For 7 crystals of three elements, the net spin moment per atom and Fermi velocity were calculated with PBEsol in the unnamed plane-wave code. The values are collected in the following table. Structural relaxation preceded these calculations and was performed with PBE. The mean atomic mass requires no calculation, since it is determined by the formula alone.

```
crystal  structure  net moment per atom (μB)  mean Fermi velocity (×10⁵ m/s)  mean atomic mass (u)
MnCo2Pd       P4mm                      1.85                           3.045                 69.81
FeNiPt        I4mm                      1.30                           2.893                103.21
Fe2CoNi         Cm                      1.85                           2.609                 57.33
MnFeNi        I4mm                      1.21                           2.261                 56.49
MnCo2Pt       Pmm2                      1.64                           1.967                 91.97
MnCo2Ni       Pmm2                      1.38                           1.810                 57.87
FeCoNi        I4mm                      1.69                           1.791                 57.82
```

Although the Fermi velocity of MnCo2Ni (1.810 ×10⁵ m/s) is close to that of FeCoNi (1.791 ×10⁵ m/s), their net spin moment per atom differs clearly: 1.38 μB against 1.69 μB. Within this set, the net spin moment per atom does not follow the Fermi velocity in any clear way.